### Point defects in crystals that contain vanadium: density of states near the Fermi level and distance to the site's neighbours

Using the unnamed code with PBEsol, we computed the density of states near the Fermi level and distance to the site's neighbours of 16 point defects in crystals that contain vanadium. The table gives the values.

| crystal | crystal structure | defect | DOS within 0.4 eV of the Fermi level (states/eV per atom) | mean distance to neighbours (Å) |
|---|---|---|---|---|
| VPt3 | I4/mmm | 6.67% Au | 0.899 | 2.767 |
| V3Pd | Pm-3n | Nb-doped, cell of 32 atoms | 1.329 | 2.808 |
| VRu | CsCl type | 12.5% Mn | 1.312 | 2.584 |
| V2AlC | P6_3/mmc | N-doped, cell of 32 atoms | 0.551 | 1.985 |
| VIr | P4/mmm | Mo-doped, cell of 32 atoms | 1.021 | 2.686 |
| V3Pt | Pm-3n | 8.33% Hf | 1.155 | 2.837 |
| VCo4Ni3Si4 | Pm | 25% Cu | 0.746 | 2.571 |
| VSe2 | – | Sb-doped, sheet, cell of 36 atoms | 0.610 | 2.607 |
| VC | rock salt | 12.5% Ti | 0.498 | 2.094 |
| VRh | P4/mmm | W-doped, cell of 32 atoms | 1.044 | 2.676 |
| V3Ir | Pm-3n | 25% Pt | 0.904 | 2.663 |
| V3Sn | Pm-3n | 8.33% Mo | 1.263 | 2.856 |
| TaV2 | cubic Laves | 25% Sc | 1.543 | 3.005 |
| V3Co | Pm-3n | W-doped, cell of 32 atoms | 1.079 | 2.695 |
| V3Si | Pm-3n | Mn-doped, cell of 32 atoms | 1.180 | 2.677 |
| TiV3O8 | Cmmm | N-doped, cell of 24 atoms | 0.407 | 1.923 |

The distance to the site's neighbours ranged from 1.923 Å for N-doped TiV3O8 to 3.005 Å for TaV2 with 25% Sc. In most cases, the crystals with the larger distance to the site's neighbours also showed the higher density of states near the Fermi level. An exception to this was found in VPt3 with 6.67% Au compared with VRu with 12.5% Mn: 2.767 Å against 2.584 Å for the distance to the site's neighbours, which is larger for VPt3 with 6.67% Au, but 0.899 states/eV per atom against 1.312 states/eV per atom for the density of states near the Fermi level, which is lower for VPt3 with 6.67% Au. A similar distance to the site's neighbours did not mean a similar density of states near the Fermi level: VRu with 12.5% Mn had 2.584 Å and 1.312 states/eV per atom, Sb-doped VSe2 had 2.607 Å and 0.610 states/eV per atom.